The values in the following table, the maximum gap near the Fermi level and maximum atomic spin moment of 6 point defects in crystals that contain boron, were obtained from LDA calculations in SIESTA 5.4.2. Before these calculations, the structures were relaxed with PBEsol, which is not the method used for the values themselves.

| crystal | crystal structure | defect | max. gap near the Fermi level (eV) | max. spin moment of an atom (μB) |
|---|---|---|---|---|
| GaBAsP | R3m | P vacancy, −1.2% biaxial strain in the (0001) plane, cell of 27 atoms | 0.74 | 0.37 |
| Al3GaB2N6 | Cm | N vacancy (site 6 of 6), cell of 35 atoms | 2.46 | 0.31 |
| BN | Cmc2_1 | H interstitial, +1.6% biaxial strain in the (11-20) plane, cell of 33 atoms | 3.02 | 0.29 |
| NaBH4 | P4_2/nmc | H vacancy, cell of 23 atoms | 2.73 | 0.52 |
| Sr2BBrN2 | R-3m | O-doped, cell of 24 atoms | 2.38 | 0.32 |
| Al2B3N5 | Cm | Al vacancy (site 2 of 2), cell of 29 atoms | 3.13 | 0.43 |

Of the crystals in the table, the H vacancy in NaBH4 has the largest maximum atomic spin moment, at 0.52 μB, while the H interstitial in BN has the smallest, at 0.29 μB. Knowing the maximum gap near the Fermi level of one of these crystals tells us little about its maximum atomic spin moment.